# Table of computed density and volume per atom for crystals of two elements

We compute the density and volume per atom of 10 crystals of two elements with RPBE+D4, using GPAW 26.7.0, and collect the results in the table below. The mean atomic mass does not come from the calculations but follows directly from the formula.

| crystal | density (g/cm³) | volume per atom (Å³) | mean atomic mass (u) |
|---|---|---|---|
| CsI (rock salt) | 3.5 | 62.02 | 130 |
| KI (rock salt) | 3.0 | 46.18 | 83 |
| MgTe (zinc blende) | 3.8 | 32.91 | 76 |
| MoTe2 (P6_3/mmc) | 8.3 | 23.28 | 117 |
| ZrS2 (CdI2 type) | 4.0 | 21.65 | 52 |
| PtSe2 (CdI2 type) | 10.2 | 19.20 | 118 |
| SrO (rock salt) | 4.9 | 17.66 | 52 |
| Cu2O (Pn-3m) | 6.0 | 13.12 | 48 |
| TaN (NiAs type) | 15.1 | 10.74 | 97 |
| CuO (WC type) | 6.9 | 9.58 | 40 |

The highest density belongs to TaN (15.1 g/cm³) and the lowest density to KI (3.0 g/cm³). The volume per atom and the density run in opposite directions: where the volume per atom is larger, the density is usually lower. Compared with SrO, MoTe2 has a larger volume per atom (23.28 Å³ against 17.66 Å³), yet a higher density (8.3 g/cm³ against 4.9 g/cm³), contrary to the trend. Heavier atoms explain why MoTe2 is denser than SrO even with more volume per atom. Its mean atomic mass of 117 u exceeds the 52 u of SrO, and density depends on mean atomic mass divided by volume per atom.